For 6 crystals that contain chromium, the density, elastic constant C12 and volume per atom were calculated with rigid-ion Morse in LAMMPS and collected in the table below. The column of mean atomic mass was derived from the chemical formula alone and was not calculated.

```
crystal,structure,density (g/cm³),mean atomic mass (u),C12 (GPa),volume per atom (Å³)
CrCuSn2O6,R3,6.86,44.90,102,10.9
ZnCr4CoO8,F-43m,5.21,32.88,151,10.5
CrFe3O6,R3,5.46,31.55,163,9.6
CaCr4CoO8,F-43m,4.52,31.07,152,11.4
Cr3FeO6,R3,5.25,30.78,167,9.7
MgCr4NiO8,F-43m,4.72,29.93,154,10.5
```

The elastic constant C12 was highest for Cr3FeO6 and lowest for CrCuSn2O6, with values of 167 GPa and 102 GPa. In most pairs of crystals, the one with the larger volume per atom had the lower elastic constant C12. CaCr4CoO8 and CrCuSn2O6 did not fit this. The volume per atom of CaCr4CoO8 was larger (11.4 Å³ against 10.9 Å³), but its elastic constant C12, 152 GPa, was higher than the 102 GPa of CrCuSn2O6.